**Results for crystals with the cubic Laves structure: density, lattice parameter a and density of states near the Fermi level**

Using VASP 6.6.1 with r2SCAN, we computed density, lattice parameter a and density of states near the Fermi level for 12 crystals with the cubic Laves structure. The values follow.

\begin{tabular}{lrrr}
\hline
crystal & density (g/cm³) & a (Å) & DOS within 0.2 eV of the Fermi level (states/eV per atom) \\
\hline
HfFe2 & 11.2 & 7.01 & 0.5 \\
TaZn2 & 11.8 & 7.05 & 0.4 \\
Ru2W & 14.6 & 7.06 & 1.2 \\
CaNi2 & 5.8 & 7.12 & 0.9 \\
ZrV2 & 6.5 & 7.34 & 2.1 \\
ScIr2 & 14.2 & 7.37 & 0.6 \\
ThFe2 & 10.9 & 7.47 & 1.2 \\
YIr2 & 14.6 & 7.55 & 0.6 \\
ZnAu2 & 13.5 & 7.68 & 0.3 \\
LaIr2 & 15.2 & 7.71 & 0.5 \\
ScCd2 & 6.8 & 8.06 & 1.0 \\
LaMg2 & 3.7 & 8.78 & 0.8 \\
\hline
\end{tabular}

The largest lattice parameter a belongs to LaMg2 (8.78 Å), the smallest to HfFe2 (7.01 Å). Across these crystals, the lattice parameter a says little about the density. Although Ru2W and CaNi2 nearly match in lattice parameter a (7.06 Å against 7.12 Å), their densities are clearly apart, 14.6 g/cm³ against 5.8 g/cm³.